### Data brief on crystals that contain gallium: elastic constant C44, elastic constant C11, longitudinal speed of sound and mean nearest-neighbour distance

The table lists 10 crystals that contain gallium with their elastic constant C44, elastic constant C11, longitudinal speed of sound and mean nearest-neighbour distance. I calculated all values with PBEsol in VASP 6.6.1.

```
crystal             C44 (GPa)  C11 (GPa)  longitudinal speed of sound (km/s)  mean nearest-neighbour distance (Å)
LuGa3 (Cu3Au type)       45.4        137                                3.92                                2.930
GaIn2Bi3 (I-4m2)         19.5         60                                2.84                                2.835
Ga2Cu (P4/mmm)           36.4        147                                4.22                                2.512
TiGaFeCo (F-43m)        133.7        364                                6.82                                2.481
Al2Ga2SbAs3 (P3m1)       29.2        115                                4.92                                2.481
Al2GaAs3 (P3m1)          35.7        133                                5.46                                2.456
Al4GaAs3N2 (I-4m2)       57.2        183                                6.40                                2.215
GaIn2N3 (I4/mmm)        133.1        351                                6.37                                2.172
AlGaAu2O4 (R-3m)         31.4        285                                5.23                                1.992
AlGa4N5 (I-4)           158.3        309                                7.77                                1.918
```

Crystals with a larger mean nearest-neighbour distance mostly have a lower longitudinal speed of sound, though not in every case. Compare TiGaFeCo with AlGaAu2O4: TiGaFeCo has the larger mean nearest-neighbour distance (2.481 Å versus 1.992 Å), but a longitudinal speed of sound (6.82 km/s) that is higher than that of AlGaAu2O4 (5.23 km/s). Of all entries, LuGa3 shows the largest mean nearest-neighbour distance, 2.930 Å. At the other end is AlGa4N5, with 1.918 Å. Ga2Cu and TiGaFeCo share almost the same mean nearest-neighbour distance, at 2.512 Å and 2.481 Å, but their longitudinal speed of sound differs, 4.22 km/s for Ga2Cu and 6.82 km/s for TiGaFeCo.